### Change in volume per atom, density of states near the Fermi level and distance to the site's neighbours: results for point defects in crystals that contain niobium

This table covers 9 point defects in crystals that contain niobium. Listed are change in volume per atom, density of states near the Fermi level and distance to the site's neighbours, calculated at the PBEsol level with Quantum ESPRESSO 7.5.

```
crystal      crystal structure                                        defect  change in volume (%)  DOS within 0.4 eV of the Fermi level (states/eV per atom)  mean distance to neighbours (Å)
Ti3Nb3Al2C4               P3m1                                      16.7% Sc                 1.742                                                        0.3                            2.183
Ti2NbN3                   Immm  25% W, −2% biaxial strain in the (010) plane                 1.731                                                        0.4                            2.137
TiNbCN                    P3m1                                         25% B                 1.615                                                        0.7                            2.233
Nb                         bcc                    Pb-doped, cell of 32 atoms                 0.870                                                        1.3                            2.914
TaNbCN                    P3m1                                       11.1% F                 0.745                                                        0.4                            2.324
Ta2NbRu9                  Cmmm                                      11.1% Pt                 0.562                                                        1.0                            2.747
Nb6AlAs                   Pm-3                     P-doped, cell of 32 atoms                -0.576                                                        1.0                            2.813
Nb6C5                     C2/m                                         20% O                -0.583                                                        0.4                            2.283
Ta3Nb2C5                  C2/m                                       16.7% W                -0.707                                                        0.3                            2.201
```

Crystals with a higher density of states near the Fermi level mostly have a larger distance to the site's neighbours as well. The tendency does not hold for Ti2NbN3 with 25% W and Ta3Nb2C5 with 16.7% W. With density of states near the Fermi level values of 0.4 states/eV per atom and 0.3 states/eV per atom, the distance to the site's neighbours of Ti2NbN3 with 25% W is smaller: 2.137 Å against 2.201 Å. Values of distance to the site's neighbours range from 2.137 Å for Ti2NbN3 with 25% W to 2.914 Å for Pb-doped Nb. Mean distance to the site's neighbours is 2.245 Å for the 5 crystals that contain carbon and 2.653 Å for the rest.